Maximum atomic spin moment and gap between filled and empty levels of point defects in crystals that contain titanium

The table below lists the maximum atomic spin moment and gap between filled and empty levels of 8 point defects in crystals that contain titanium, all calculated with LDA in SIESTA. The crystal structures had been relaxed beforehand with another method, PBE.

```
crystal,crystal structure,defect,max. spin moment of an atom (μB),gap between filled and empty levels (eV)
Ti2MnNiO6,R3,"Mn-on-Ni antisite, cell of 40 atoms",4.14,0.19
Ti3NiO6,R3,"Mg-doped, cell of 40 atoms",0.93,0.00
Ba2HfTiO6,Amm2,16.7% N,0.76,0.00
TiO2,P3_121,"N-doped, cell of 27 atoms",0.71,0.03
BaSrTi2O6,I4mm,4.17% As,0.60,0.29
PbTiO3,Cmm2,"N-doped, −2.4% biaxial strain in the (110) plane, cell of 40 atoms",0.59,0.00
TiWBi2O8,C2,"Bi vacancy (site 1 of 2), cell of 23 atoms",0.50,0.39
Mg2TiO4,spinel,"Mg vacancy, cell of 27 atoms",0.31,0.00
```

In this set of crystals, knowing the maximum atomic spin moment tells us little about the gap between filled and empty levels. The two show no clear connection. The maximum atomic spin moment of BaSrTi2O6 with 4.17% As (0.60 μB) is close to that of N-doped PbTiO3 (0.59 μB). Their gap between filled and empty levels, however, differs clearly, 0.29 eV against 0.00 eV.